The data cover 6 crystals of space group Pmm2. Their mean nearest-neighbour distance and density were computed in GPAW 26.7.0 at the PBEsol level.

| crystal | mean nearest-neighbour distance (Å) | density (g/cm³) |
|---|---|---|
| Al2CuAg | 2.65 | 6.3 |
| Hf3Zn | 2.97 | 12.6 |
| Be3BiP | 2.27 | 5.5 |
| ZrHf2TiSi4 | 2.67 | 7.6 |
| ZrHfGe2O6 | 2.05 | 6.2 |
| TiNbAl4Ni2 | 2.54 | 5.3 |

Crystals with a larger mean nearest-neighbour distance mostly have a higher density as well. This is a tendency, and exceptions occur. TiNbAl4Ni2 and ZrHfGe2O6 form an exception. The mean nearest-neighbour distance of TiNbAl4Ni2 is 2.54 Å, against 2.05 Å for ZrHfGe2O6. The density of TiNbAl4Ni2 is 5.3 g/cm³, which is lower than the 6.2 g/cm³ of ZrHfGe2O6. The mean nearest-neighbour distance ranges from 2.05 Å for ZrHfGe2O6 to 2.97 Å for Hf3Zn.